Molybdenum-doped crystals that contain oxygen: distance to the site's neighbours, gap between filled and empty levels and change in volume per atom

Calculated with PBEsol in the unnamed plane-wave code: distance to the site's neighbours, gap between filled and empty levels and change in volume per atom for 12 molybdenum-doped crystals that contain oxygen.

| crystal | crystal structure | defect | mean distance to neighbours (Å) | gap between filled and empty levels (eV) | change in volume (%) |
|---|---|---|---|---|---|
| Ba2LaTaO6 | R-3 | Mo-doped, cell of 40 atoms | 1.971 | 0.000 | -0.5 |
| NbGaO4 | P2/c | Mo-doped, cell of 48 atoms | 1.970 | 0.084 | -0.1 |
| MgTaNbO6 | P-42_1m | Mo-doped, cell of 36 atoms | 1.964 | 0.000 | -0.5 |
| Ta2O5 | Cmmm | Mo-doped, cell of 28 atoms | 1.963 | 0.275 | -0.2 |
| TaAgO3 | R-3c | Mo-doped, cell of 40 atoms | 1.953 | 0.000 | -0.5 |
| KNbO3 | Amm2 | Mo-doped, cell of 30 atoms | 1.944 | 0.000 | -2.2 |
| KLi4NbO5 | P-1 | Mo-doped, cell of 44 atoms | 1.934 | 0.444 | -0.1 |
| Si2N2O | Cmc2_1 | Mo-doped, cell of 60 atoms | 1.933 | 0.971 | 1.5 |
| LaYTa2O8 | C2 | Mo-doped, cell of 48 atoms | 1.872 | 0.342 | -0.1 |
| Ta3VO10 | Amm2 | Mo-doped, cell of 42 atoms | 1.866 | 0.039 | 1.8 |
| ScV2AgO7 | C2 | Mo-doped, cell of 33 atoms | 1.817 | 0.000 | 0.2 |
| HfW2O8 | P-3m1 | Mo-doped, cell of 33 atoms | 1.766 | 3.572 | 0.1 |

Change in volume per atom tends to be smaller where distance to the site's neighbours is larger. Mo-doped NbGaO4 and Mo-doped KNbO3 go against this: Mo-doped NbGaO4 has the larger distance to the site's neighbours (1.970 Å against 1.944 Å) but the larger change in volume per atom (-0.1 % against -2.2 %). The same holds for Mo-doped Si2N2O and Mo-doped HfW2O8, with 1.933 Å and 1.766 Å for distance to the site's neighbours, and 1.5 % and 0.1 % for change in volume per atom. So Mo-doped Si2N2O combines the larger distance to the site's neighbours with the larger change in volume per atom. The distance to the site's neighbours of Mo-doped Ba2LaTaO6, 1.971 Å, is the largest in the table. That of Mo-doped HfW2O8, 1.766 Å, is the smallest. Mean distance to the site's neighbours: 1.953 Å for the 4 crystals that contain niobium, 1.893 Å for the others.